## Maximum atomic spin moment and work function of films with (11-20) faces

Using VASP 6.6.1 with PBE, I calculated the maximum atomic spin moment and work function of 9 films with (11-20) faces, as listed below. The crystal structures had been relaxed with PBEsol before these calculations.

| crystal | crystal structure | film | max. spin moment of an atom (μB) | work function (eV) |
|---|---|---|---|---|
| CrTe(11-20) | NiAs type | 8.1 Å | 3.598 | 4.230 |
| MnSb(11-20) | – | 8 Å, Mn at the surface | 3.378 | 4.270 |
| TiMnSb2(11-20) | – | 8 Å, Ti at the surface | 2.941 | 4.088 |
| FeNi(11-20) | R-3m | 7.4 Å | 2.917 | 4.242 |
| VSe(11-20) | – | 7 Å, Se at the surface | 1.967 | 4.310 |
| CoRh(11-20) | R-3m | 9.1 Å | 1.941 | 4.464 |
| V2SeS(11-20) | – | 7 Å, S at the surface | 1.841 | 4.385 |
| V2PSe(11-20) | – | 7 Å, P at the surface | 1.464 | 4.833 |
| NiCu(11-20) | WC type | 8.6 Å | 0.414 | 4.532 |

- In terms of maximum atomic spin moment, CrTe(11-20) was at the top with 3.598 μB and NiCu(11-20) at the bottom with 0.414 μB.
- Crystals with a larger work function mostly had a smaller maximum atomic spin moment.
- One exception was CrTe(11-20): its work function was larger than that of TiMnSb2(11-20) (4.230 eV against 4.088 eV), yet its maximum atomic spin moment was larger (3.598 μB against 2.941 μB).